Values of maximum gap near the Fermi level and defect formation energy calculated for oxygen vacancies

Calculations with PBEsol, carried out in VASP, provided the maximum gap near the Fermi level and defect formation energy of the 11 oxygen vacancies given in the table.

| crystal | crystal structure | defect | max. gap near the Fermi level (eV) | defect formation energy (eV) |
|---|---|---|---|---|
| ZrTiPb2O6 | P4mm | O vacancy (next to 1 Ti), cell of 29 atoms | 1.732 | 5.09 |
| Ba2ZnO3 | C2/c | O vacancy (site 3 of 4), cell of 23 atoms | 1.444 | 4.17 |
| HfGeSn2O8 | Immm | O vacancy (next to 1 Hf and 2 Sn), cell of 23 atoms | 0.312 | 4.43 |
| HfTi3O8 | Pm | O vacancy (site 6 of 8), cell of 23 atoms | 2.603 | 6.31 |
| HfCdO3 | R3c | O vacancy, cell of 69 atoms | 1.426 | 4.70 |
| Ta2Zn3O8 | C2/c | O vacancy (site 4 of 4), cell of 25 atoms | 1.839 | 5.10 |
| LiAuO | Cmme | O vacancy, cell of 23 atoms | 1.413 | 2.35 |
| SiGeO4 | P2_1 | O vacancy (site 3 of 4), cell of 23 atoms | 3.883 | 5.07 |
| NaInO2 | R-3m | O vacancy, cell of 27 atoms | 1.485 | 4.33 |
| Rb2Sn2O3 | R-3m | O vacancy, cell of 27 atoms | 0.354 | 4.03 |
| BaSnO3 | P4/mmm | O vacancy (site 2 of 2), −3% biaxial strain in the (001) plane, cell of 29 atoms | 1.547 | 4.34 |

Where the defect formation energy is higher, the maximum gap near the Fermi level is mostly larger too. Counter to this tendency, the maximum gap near the Fermi level of the O vacancy in HfGeSn2O8 (0.312 eV) is smaller than that of the O vacancy in Ba2ZnO3 (1.444 eV), even though the defect formation energy of the O vacancy in HfGeSn2O8 is higher (4.43 eV vs 4.17 eV). Among the crystals in the table, 3 contain hafnium. Their mean defect formation energy is 5.15 eV, while that of the others is 4.31 eV. Comparable values of the defect formation energy are obtained for the O vacancy in Ta2Zn3O8 and the O vacancy in SiGeO4 (5.10 eV and 5.07 eV). Their maximum gaps near the Fermi level, however, are clearly different: 1.839 eV for the O vacancy in Ta2Zn3O8 and 3.883 eV for the O vacancy in SiGeO4. With 6.31 eV, the O vacancy in HfTi3O8 has the highest defect formation energy of all crystals in the table, whereas the defect formation energy of the O vacancy in LiAuO is lowest, at 2.35 eV.

The defects are neutral, and their energies refer to atoms exchanged with the pure elements.